This table contains 16 point defects in crystals that contain carbon together with their density of states near the Fermi level and distance to the site's neighbours, each calculated with PBE as implemented in GPAW.

```
crystal     crystal structure                                                             defect  DOS within 0.4 eV of the Fermi level (states/eV per atom)  mean distance to neighbours (Å)
TiNbC                    P3m1                                         Zr-doped, cell of 27 atoms                                                      0.813                             2.26
VWC2                     Pmm2                                                              25% B                                                      0.785                             2.19
Ti8C5                    R-3m                                                               5% P                                                      0.516                             2.32
Ti3Al2W3C4              P-3m1                                                           16.7% Fe                                                      0.399                             2.91
ZrTaAlC                 P-3m1                                                             25% Pb                                                      0.395                             3.18
Hf3Nb3C5                   Cm                                                              20% B                                                      0.344                             2.31
TaSiC2                 P6_3mc                                         Al-doped, cell of 32 atoms                                                      0.333                             2.04
Si4C                     C2/m                                                            12.5% P                                                      0.302                             1.83
ZrTa2C3                 P-3m1                                                            8.33% B                                                      0.287                             2.27
YC2                      Immm  Hf-doped, +1% biaxial strain in the (100) plane, cell of 24 atoms                                                      0.273                             2.53
Si2GeC                    R3m                                                              25% P                                                      0.206                             2.13
HfC                 rock salt                                         Cl-doped, cell of 32 atoms                                                      0.202                             2.52
Si2Pb3C3                    –                                                    16.7% As, sheet                                                      0.190                             2.06
SiGe4C                   P3m1                                         Al-doped, cell of 24 atoms                                                      0.146                             2.42
SiGe5C2                 P-42m                                          P-doped, cell of 32 atoms                                                      0.119                             2.37
Si4GeC3                    Cm                                                           16.7% As                                                      0.116                             2.41
```

The density of states near the Fermi level and the distance to the site's neighbours show no systematic relation here. The highest density of states near the Fermi level in the table is found for Zr-doped TiNbC, with 0.813 states/eV per atom. The lowest density of states near the Fermi level is that of Si4GeC3 with 16.7% As, with 0.116 states/eV per atom.